Crystals with the half-Heusler structure: volume per atom, Poisson's ratio, Young's modulus and elastic constant C12

This entry collects calculated values of the volume per atom, Poisson's ratio, Young's modulus and elastic constant C12 for 7 crystals with the half-Heusler structure. All calculations were carried out in the unnamed code at the r2SCAN level.

| crystal | volume per atom (Å³) | Poisson's ratio | Young's modulus (GPa) | C12 (GPa) |
|---|---|---|---|---|
| YNiBi | 22.4 | 0.24 | 136 | 40.75 |
| YPdBi | 24.9 | 0.29 | 108 | 60.27 |
| YPtBi | 25.1 | 0.30 | 119 | 66.29 |
| LuAuSn | 24.0 | 0.28 | 124 | 69.07 |
| ZnGaAu | 18.4 | 0.45 | 31 | 92.66 |
| VFeSb | 15.9 | 0.33 | 182 | 105.38 |
| VRuSi | 15.3 | 0.42 | 94 | 178.77 |

The largest volume per atom in the table belongs to YPtBi (25.1 Å³), the smallest to VRuSi (15.3 Å³). The elastic constant C12 and the volume per atom tend to move in opposite directions: where the elastic constant C12 is higher, the volume per atom is mostly smaller. YPtBi and YNiBi illustrate that the relation is not strict: YPtBi has the higher elastic constant C12 of the two (66.29 GPa against 40.75 GPa), yet the larger volume per atom (25.1 Å³ against 22.4 Å³).